### Computed volume per atom and formation energy of selected crystals of space group Pmmn

Table contents: volume per atom and formation energy of 14 crystals of space group Pmmn, from PET-OMat-S calculations performed with UPET. Unlike the other columns, the mean atomic mass follows from the chemical formula rather than from calculation.

| crystal | mean atomic mass (u) | volume per atom (Å³) | formation energy (eV/atom) |
|---|---|---|---|
| NiAg2Sn | 98.29 | 17.03 | 0.033 |
| CuAg2Sn | 99.50 | 17.90 | 0.036 |
| TaNi3 | 89.26 | 12.28 | -0.362 |
| NiPtGe | 108.80 | 14.23 | -0.273 |
| Cu3Sn | 77.34 | 14.47 | -0.003 |
| Ni3Sb | 74.46 | 12.86 | -0.134 |
| Ag3Sb | 111.34 | 19.81 | 0.019 |
| ReB2 | 69.28 | 9.18 | -0.352 |
| GaPt2Bi | 167.22 | 20.36 | -0.435 |
| Ni3Mo | 68.01 | 11.80 | -0.103 |
| Cu2AgSn | 88.42 | 16.15 | 0.036 |
| CoNiSi4 | 38.33 | 12.95 | -0.429 |
| MnCo | 56.94 | 10.30 | 0.051 |
| NiGe | 65.66 | 13.26 | -0.205 |

The volume per atom of GaPt2Bi, 20.36 Å³, is the maximum of the set. The minimum, 9.18 Å³, belongs to ReB2. A higher mean atomic mass is mostly accompanied by a larger volume per atom. For ReB2 and CoNiSi4 the trend does not hold: ReB2 has the higher mean atomic mass (69.28 u, 38.33 u for CoNiSi4), and its volume per atom of 9.18 Å³ is smaller than the 12.95 Å³ of CoNiSi4.